### A comparison of bulk modulus and density among crystals that contain palladium

Here we give the bulk modulus and density for 12 crystals that contain palladium. These are calculated values, obtained with MACE-MPA-0 in MACE.

```
crystal              bulk modulus (GPa)  density (g/cm³)
Ni3Pd2 (R-3m)                     184.8            9.986
Co5Pd2 (C2/m)                     184.0            9.744
Fe2Co3Pd3 (Pmmm)                  172.0            9.570
Ni5PdGe3 (Amm2)                   161.5            9.069
Ti2NiPdSi2 (Pmc2_1)               158.2            6.231
Co4NiPdGe2O8 (C2/m)               153.8            6.351
MnCoCuPd (Pmm2)                   145.7            8.900
ScPdRu (Imma)                     145.1            8.152
Cu2AgPd3Sn2 (Pm)                  104.4           10.081
Mg3Cu8Pd (P-4m2)                   95.7            6.727
Pd4Bi3Sb (P-6m2)                   85.3           10.745
In8AuPd (C222)                     42.5            8.095
```

Of all the crystals in the table, Ni3Pd2 has the highest bulk modulus (184.8 GPa) and In8AuPd has the lowest bulk modulus (42.5 GPa). No clear relation between bulk modulus and density shows up in this table. Averaged over the 4 crystals that contain nickel, the bulk modulus is 164.6 GPa. For the remaining crystals the mean is 121.8 GPa.